**Calculated density of states near the Fermi level, minimum optical phonon frequency, formation energy and Drude plasma energy of crystals of space group I4/mmm**

Calculations with PBEsol, run in VASP, provide the density of states near the Fermi level, minimum optical phonon frequency, formation energy and Drude plasma energy of the 8 crystals of space group I4/mmm listed below.

| crystal | DOS within 0.2 eV of the Fermi level (states/eV per atom) | min. optical phonon at Γ (cm⁻¹) | formation energy (eV/atom) | Drude plasma energy (eV) |
|---|---|---|---|---|
| LaRu2P2 | 0.49 | 100.93 | -1.09 | 4.489 |
| AlCu2Se2 | 0.38 | -75.18 | -0.06 | 4.264 |
| LiHf2 | 0.55 | 127.50 | 0.16 | 3.851 |
| Ag2BC2 | 0.35 | 32.64 | 1.21 | 4.715 |
| Ti3C2N | 0.26 | 257.48 | -1.29 | 5.239 |
| Al4Ag | 0.33 | 67.12 | -0.03 | 9.134 |
| CaCu2Si2 | 0.30 | 106.57 | -0.45 | 5.923 |
| YAg2B2C | 0.25 | 66.72 | -0.11 | 4.961 |

As a rule, those crystals whose Drude plasma energy is higher have a density of states near the Fermi level that is lower. Not every crystal fits. Al4Ag has a higher Drude plasma energy than YAg2B2C (9.134 eV against 4.961 eV), but a higher density of states near the Fermi level (0.33 states/eV per atom against 0.25 states/eV per atom). The extremes of the Drude plasma energy in this set are Al4Ag, at 9.134 eV, and LiHf2, at 3.851 eV, the former being the highest and the latter the lowest. Splitting the table into the 3 crystals that contain silver and the remainder gives mean Drude plasma energies of 6.270 eV and 4.753 eV, respectively. The negative entries among the phonon frequencies represent imaginary modes, and a structure that has them is not stable in the form for which they were computed.